I ran EAM calculations in LAMMPS for 8 crystals of space group Cmmm, and the table gives their density, volume per atom and minimum optical phonon frequency. Unlike the other columns, the mean atomic mass follows from the formula alone and needs no calculation.

\begin{tabular}{lrrrr}
\hline
crystal & density (g/cm³) & volume per atom (Å³) & min. optical phonon at Γ (cm⁻¹) & mean atomic mass (u) \\
\hline
Al7Ag & 3.7 & 16.7 & 88 & 37.09 \\
Fe2Ni9Pd & 9.1 & 11.4 & 81 & 62.20 \\
Ti2TaMo3 & 9.4 & 16.6 & 48 & 94.09 \\
CoAg3 & 9.9 & 16.0 & -65 & 95.64 \\
Fe4Co5Pt & 10.2 & 11.6 & 24 & 71.31 \\
NiAg7 & 10.3 & 16.5 & 61 & 101.72 \\
FePd3 & 11.1 & 14.0 & 74 & 93.78 \\
ReW & 20.8 & 14.8 & 113 & 185.03 \\
\hline
\end{tabular}

The mean atomic mass does not follow the minimum optical phonon frequency in any clear way here.

The phonon frequencies follow the usual convention: an imaginary frequency is written as a negative value, and any such value shows that this form of the structure is not stable.